Computed band gaps for crystals of space group R3

I've put the band gaps of 12 crystals of space group R3 into the table below. The figures come from PBE0@PBE calculations run in GPAW. I should mention that the crystal structures were relaxed beforehand with PBE, not with the method used here. The mean atomic masses come straight from the chemical formulae rather than from the calculations.

| crystal | mean atomic mass (u) | band gap (eV) |
|---|---|---|
| LaYAlGaO6 | 42 | 6.97 |
| MgZnSiGeO6 | 29 | 5.98 |
| KLiNb2O6 | 33 | 5.18 |
| TaNbH2O6 | 37 | 4.93 |
| TaNbAg2O6 | 59 | 4.71 |
| Al3BiO6 | 39 | 4.58 |
| Ga3InO6 | 42 | 4.16 |
| Ga2InBiO6 | 56 | 3.65 |
| ZnCdGeSnO6 | 47 | 3.59 |
| GaIn3O6 | 51 | 3.36 |
| NaLiTaNbSe6 | 78 | 1.93 |
| GaIn2BiSe6 | 98 | 1.74 |

LaYAlGaO6 has the largest band gap in the table, at 6.97 eV, and GaIn2BiSe6 the smallest, at 1.74 eV. There is a general tendency for the band gap to be smaller where the mean atomic mass is higher. TaNbAg2O6 goes against this: its mean atomic mass is higher than that of ZnCdGeSnO6 (59 u against 47 u), yet its band gap is larger (4.71 eV against 3.59 eV). The mean band gap is 3.23 eV for the 4 crystals that contain indium and 4.73 eV for all the others. Whether all of these crystals can be made is not something calculations like these can settle. Some of them exist only on paper.